Point defects in crystals that contain zinc compared by distance to the site's neighbours and change in volume per atom

The table lists the distance to the site's neighbours and change in volume per atom of 21 point defects in crystals that contain zinc, calculated with PET-OMat-S in UPET 0.3.1.

```
crystal	crystal structure	defect	mean distance to neighbours (Å)	change in volume (%)
ZnCd5Se5S	Pm	10% Al	2.46	-1.3
Zn3GaInO6	R3m	Mg-doped, cell of 44 atoms	2.17	-1.0
MgZn2O3	Cm	Li-doped, cell of 36 atoms	2.00	-0.7
Mg3ZnTe4	P-43m	Al-doped, cell of 32 atoms	2.68	-0.4
ZnO	wurtzite	12.5% N	1.96	-0.3
ZnAl2O4	spinel	Cu-doped, cell of 56 atoms	1.99	0.1
MgZnCu	Imma	25% Cd	3.01	0.4
MgZnSe2	P3m1	Al-doped, cell of 36 atoms	2.46	0.5
Zn5SeS4	R3m	Ga-doped, cell of 30 atoms	2.41	0.5
LaZnHg2	Heusler	Cd-doped, cell of 32 atoms	3.21	0.6
ZnCdCu4Sn2S8	P-42m	Sb-doped, cell of 32 atoms	2.57	0.8
ZnCdSeS	P3m1	11.1% Sb	2.74	0.8
HfZn2SnO6	R3	12.5% Au	2.17	1.5
ZnTe	P6_422	Cd-doped, cell of 24 atoms	2.85	1.7
ZnCdTe2	P-4m2	12.5% Bi	3.05	2.1
Zn5HgSe6	Pm	8.33% Cl	2.82	2.5
ZnGaTlO4	R3m	Au-doped, cell of 28 atoms	2.18	2.7
ZnS	wurtzite	12.5% Ga	2.46	2.8
Mg2Zn3O5	Cm	25% Au	2.31	3.3
MgZn7Se2S6	P3m1	16.7% Sb	2.67	4.4
Mg2ZnO3	P-3m1	Au-doped, cell of 24 atoms	2.33	4.5
```

These data show no clear trend of change in volume per atom with distance to the site's neighbours. With distance to the site's neighbours 2.68 Å for Al-doped Mg3ZnTe4 and 2.67 Å for MgZn7Se2S6 with 16.7% Sb, the two are close, yet their changes in volume per atom differ clearly: -0.4 % against 4.4 %.

For the 8 crystals that contain oxygen, the distance to the site's neighbours averages 2.14 Å. For the others it averages 2.72 Å. At the extremes of distance to the site's neighbours stand Cd-doped LaZnHg2 with 3.21 Å and ZnO with 12.5% N with 1.96 Å.